# Computed minimum direct gap, electron affinity and ionisation energy across films with (11-20) faces

We report the minimum direct gap, electron affinity and ionisation energy of 9 films with (11-20) faces, calculated at the HSE06@PBE level with GPAW. The structures used here come from relaxations with PBE.

| crystal | crystal structure | film | minimum direct gap (eV) | electron affinity (eV) | ionisation energy (eV) |
|---|---|---|---|---|---|
| Li3As(11-20) | P6/mmm | 9.0 Å | 1.97 | 2.777 | 4.49 |
| Al2SbAs(11-20) | R3m | 6.3 Å | 0.71 | 4.735 | 5.39 |
| AlGaIn2P4(11-20) | P3m1 | 8.1 Å | 2.44 | 3.497 | 5.93 |
| AlBN2(11-20) | P3m1 | 5.7 Å | 3.53 | 2.412 | 5.94 |
| ZnSiN2(11-20) | P3m1 | 4.6 Å | 2.49 | 4.078 | 6.57 |
| Mg3ZnO4(11-20) | P3m1 | 4.9 Å | 3.90 | 2.854 | 6.75 |
| MgCdSeS(11-20) | R3m | 4.2 Å | 3.50 | 3.413 | 6.91 |
| Al2O3(11-20) | R3m | 9.1 Å | 5.11 | 3.064 | 8.04 |
| AlGaO3(11-20) | R-3 | 4.9 Å | 3.62 | 4.487 | 8.11 |

A larger minimum direct gap mostly goes with a higher ionisation energy, though not in every case. Compared with Al2SbAs(11-20), Li3As(11-20) has a larger minimum direct gap (1.97 eV versus 0.71 eV) and yet a lower ionisation energy (4.49 eV versus 5.39 eV).

On average, minimum direct gap is 4.21 eV for the 3 crystals that contain oxygen and 2.44 eV for the rest. With 5.11 eV, the minimum direct gap of Al2O3(11-20) is the largest in the set. At the other end, Al2SbAs(11-20) has 0.71 eV.